The following table holds calculated band gap, electron affinity and ionisation energy for 12 films with (001) faces. VASP was used with TPSS for all of them. Structure relaxation was done separately, with r2SCAN.

\begin{tabular}{lrrrrr}
\hline
crystal & crystal structure & film & band gap (eV) & electron affinity (eV) & ionisation energy (eV) \\
\hline
SiO2(001) & C2/c & 3.4 Å & 5.1 & 3.3 & 8.44 \\
CsReO4(001) & I4\_1/amd & 14.7 Å & 4.3 & 3.1 & 7.38 \\
BeO(001) & P4\_2/mnm & 8.1 Å & 5.7 & 1.3 & 6.98 \\
HfSnO4(001) & P2\_1/m & 13.6 Å & 2.4 & 4.2 & 6.62 \\
TaNO(001) & P2\_1/c & 5.2 Å & 2.0 & 4.4 & 6.42 \\
NaI(001) & rock salt & 12.8 Å & 4.1 & 1.9 & 6.04 \\
SrZrO3(001) & Pnma & 8.6 Å & 3.7 & 2.0 & 5.73 \\
AgCl(001) & rock salt & 13.6 Å & 1.1 & 4.3 & 5.37 \\
HfO2(001) & rutile & 8.0 Å & 3.5 & 1.7 & 5.15 \\
MgTe(001) & rock salt & 9.0 Å & 0.8 & 4.3 & 5.06 \\
In2AsP(001) & P2\_13 & 11.1 Å & 0.6 & 4.3 & 4.91 \\
NaSbO2(001) & C2/c & 6.6 Å & 1.8 & 3.0 & 4.73 \\
\hline
\end{tabular}

The largest band gap in the table belongs to BeO(001), at 5.7 eV. The smallest belongs to In2AsP(001), at 0.6 eV. Crystals with a higher ionisation energy mostly have a larger band gap as well. Compare HfSnO4(001) with NaI(001). HfSnO4(001) has an ionisation energy of 6.62 eV, NaI(001) one of 6.04 eV. Still, HfSnO4(001) has a smaller band gap, with 2.4 eV against 4.1 eV.